Computed maximum zone-centre phonon frequency without LO shift and volume per atom of selected crystals of space group P-4m2

This table collects calculated maximum zone-centre phonon frequency without LO shift and volume per atom for 10 crystals of space group P-4m2. The calculations were carried out in UPET 0.3.1 with PET-MAD-S 1.6+D3(BJ).

| crystal | max. phonon at Γ, no LO shift (cm⁻¹) | volume per atom (Å³) |
|---|---|---|
| AlBN2 | 969.23 | 8.0 |
| ScAlN2 | 688.16 | 12.2 |
| MgZnO2 | 555.82 | 11.7 |
| HgIF | 355.57 | 26.7 |
| InAlSb2 | 312.76 | 31.6 |
| In3CuP2Te2 | 309.81 | 27.4 |
| In3AuP2Te2 | 306.49 | 28.8 |
| MgZnTe2 | 283.75 | 30.4 |
| ZnCdTe2 | 176.38 | 31.1 |
| ZnPbTe2 | 161.85 | 36.5 |

The volume per atom ranges from 8.0 Å³ for AlBN2 up to 36.5 Å³ for ZnPbTe2. Broadly speaking, the volume per atom falls as the maximum zone-centre phonon frequency without LO shift rises, though there are some exceptions. InAlSb2 and In3AuP2Te2 are a case where the tendency fails, since InAlSb2 has the higher maximum zone-centre phonon frequency without LO shift (312.76 cm⁻¹ compared with 306.49 cm⁻¹) but a volume per atom that is larger (31.6 Å³ compared with 28.8 Å³). Averaged over the 5 crystals that contain tellurium, the volume per atom is 30.8 Å³, compared with 18.0 Å³ for the rest.